Density, density of states near the Fermi level, mean nearest-neighbour distance and formation energy across crystals that contain silicon

What we had here were 8 crystals that contain silicon, and for each of them we calculated the density, density of states near the Fermi level, mean nearest-neighbour distance and formation energy with r2SCAN, using GPAW 26.7.0.

| crystal | structure | density (g/cm³) | DOS within 0.2 eV of the Fermi level (states/eV per atom) | mean nearest-neighbour distance (Å) | formation energy (eV/atom) |
|---|---|---|---|---|---|
| Hf2Si3Ge | C2 | 8.6 | 0.28 | 2.65 | -0.46 |
| CoNi2Pd3Si3 | I-4m2 | 7.5 | 0.63 | 2.40 | -0.08 |
| Ti2TaMoSi4 | Pmm2 | 6.7 | 0.39 | 2.61 | -0.36 |
| PtWSi | Cmcm | 15.2 | 0.61 | 2.56 | 0.09 |
| ZrTiW2Si4 | Pmm2 | 8.2 | 0.41 | 2.58 | -0.21 |
| CoPdSi | P6_3/mmc | 8.7 | 0.60 | 2.42 | -0.26 |
| HfV2SiC4 | P3m1 | 6.1 | 0.54 | 1.94 | -0.12 |
| WSi2 | I4/mmm | 9.9 | 0.07 | 2.59 | -0.30 |

Of all the crystals, CoNi2Pd3Si3 had the highest density of states near the Fermi level, 0.63 states/eV per atom, and WSi2 had the lowest density of states near the Fermi level, 0.07 states/eV per atom. There was a rough trend: a higher density of states near the Fermi level tended to come with a higher formation energy. Hf2Si3Ge and WSi2 were among the cases that broke the trend. With 0.28 states/eV per atom, Hf2Si3Ge had a density of states near the Fermi level that was higher than the 0.07 states/eV per atom of WSi2, and still its formation energy of -0.46 eV/atom was lower than the -0.30 eV/atom of WSi2. The density of states near the Fermi level alone did not settle the formation energy. PtWSi at 0.61 states/eV per atom and CoPdSi at 0.60 states/eV per atom were close in density of states near the Fermi level, yet their formation energies were 0.09 eV/atom and -0.26 eV/atom. These calculations could not show whether every one of these crystals can actually be made. Some exist only on paper.